Scandium vacancies in crystals that contain nitrogen: defect formation energy and outward shift of the neighbours

The table below lists the defect formation energy and outward shift of the neighbours of 11 scandium vacancies in crystals that contain nitrogen, all calculated with MACE-MPA-0 in MACE.

| crystal | crystal structure | defect | defect formation energy (eV) | mean outward shift of neighbours (Å) |
|---|---|---|---|---|
| YScAl2N4 | R-3m | Sc vacancy, cell of 31 atoms | 6.80 | 0.10 |
| Sc3AlN4 | R-3m | Sc vacancy (site 1 of 2), cell of 31 atoms | 8.15 | 0.11 |
| YSc4GaN6 | P2/m | Sc vacancy (site 2 of 2), cell of 23 atoms | 8.23 | 0.11 |
| Sc3AlGaN5 | Cm | Sc vacancy (site 3 of 3), cell of 29 atoms | 7.16 | 0.12 |
| Sc2InN3 | P-3m1 | Sc vacancy, +3% biaxial strain in the (0001) plane, cell of 23 atoms | 7.09 | 0.12 |
| YSc2GaN4 | Pmmm | Sc vacancy, cell of 31 atoms | 7.09 | 0.13 |
| YScAlN3 | C2/m | Sc vacancy (site 1 of 2), cell of 35 atoms | 6.21 | 0.14 |
| Sc2GaIn2N5 | R3m | Sc vacancy (site 1 of 2), cell of 29 atoms | 6.07 | 0.15 |
| Sc4InN5 | C2/m | Sc vacancy (site 2 of 2), cell of 29 atoms | 7.22 | 0.15 |
| Sc3GaInN5 | Cm | Sc vacancy (site 3 of 3), cell of 29 atoms | 7.03 | 0.16 |
| Sc2GaInN4 | P3m1 | Sc vacancy (site 2 of 2), cell of 31 atoms | 7.21 | 0.29 |

If we sort by defect formation energy, the Sc vacancy in YSc4GaN6 comes out on top with 8.23 eV and the Sc vacancy in Sc2GaIn2N5 ends up last with 6.07 eV. If we sort the crystals by outward shift of the neighbours, the defect formation energy values come out in no recognisable order. All defects here are neutral. Their energies refer to atoms exchanged with the pure elements.